Listed are 15 crystals that contain gold with their Debye temperature and longitudinal speed of sound, all computed at the PBE level in SIESTA.

```
crystal        structure  elastic Debye temperature (K)  longitudinal speed of sound (km/s)
CsAu3O2            P-3m1                             90                                1.62
RbAu           CsCl type                            107                                1.76
CsAu           CsCl type                            104                                1.83
Li3AuI4           I4/mmm                            161                                2.76
In2Au       antifluorite                            153                                2.89
La2MgAu2Sn          P3m1                            151                                2.98
GaAuSe2              R3m                            135                                3.06
ZnAu3         Cu3Au type                            154                                3.21
MgAu3         Cu3Au type                            175                                3.21
ZnAlAu      half-Heusler                            150                                3.56
MgAu           CsCl type                            237                                3.59
MgAuSn      half-Heusler                            216                                3.60
NiCu2AuSn4          P3m1                            242                                3.87
K2AgAuO4             P-1                            282                                4.07
Al2Au       antifluorite                            285                                4.54
```

Where the Debye temperature is higher, the longitudinal speed of sound is mostly higher as well. Li3AuI4 and ZnAlAu run against the tendency. Li3AuI4 has the higher Debye temperature, 161 K against 150 K, yet the lower longitudinal speed of sound, 2.76 km/s against 3.56 km/s. Of these crystals, Al2Au has the highest longitudinal speed of sound, at 4.54 km/s, and CsAu3O2 the lowest longitudinal speed of sound, at 1.62 km/s.